Calculated Debye temperature, density and heat capacity at 300 K of crystals of four elements

Every value in the table below is a calculated one: VASP 6.6.1 was used with PBEsol to obtain the Debye temperature, density and heat capacity at 300 K of 10 crystals of four elements.

| crystal | elastic Debye temperature (K) | density (g/cm³) | isobaric heat capacity at 300 K (J/(K·mol of atoms)) |
|---|---|---|---|
| K4Li4TeS3 (I4mm) | 298.29 | 2.4 | 24 |
| AlGa2AsP2 (I-4m2) | 412.09 | 4.0 | 22 |
| Mg4Ni3AgSb4 (P-43m) | 328.98 | 6.3 | 24 |
| Mg4Cu4Sn3Sb (P-43m) | 317.71 | 5.9 | 24 |
| K3La2YTe6 (C2/m) | 184.20 | 4.7 | 25 |
| ZnCdTeSe (Pmm2) | 200.71 | 5.7 | 24 |
| K2Li2TeS (Imma) | 251.26 | 2.7 | 24 |
| NaTl2RhF6 (Fm-3m) | 229.22 | 7.1 | 24 |
| Mg4Ag3AuSb4 (P-43m) | 213.87 | 6.8 | 25 |
| NaLi2Co3O6 (C2/m) | 687.19 | 5.1 | 19 |

If you sort the table by Debye temperature, you will find that a higher Debye temperature generally means a lower heat capacity at 300 K. Not every pair follows this pattern. Compare Mg4Ag3AuSb4 and ZnCdTeSe: Mg4Ag3AuSb4 has the higher Debye temperature, 213.87 K to 200.71 K, and still its heat capacity at 300 K, 25 J/(K·mol of atoms), is higher than the 24 J/(K·mol of atoms) of ZnCdTeSe. It helps to split the table in two. Of the crystals, 3 contain lithium, and their mean Debye temperature is 412.25 K, whereas the other crystals have a mean of 269.54 K. The Debye temperature is highest for NaLi2Co3O6 (687.19 K) and lowest for K3La2YTe6 (184.20 K).

These results do not show that every crystal listed can be made. Some of them have so far existed only on paper.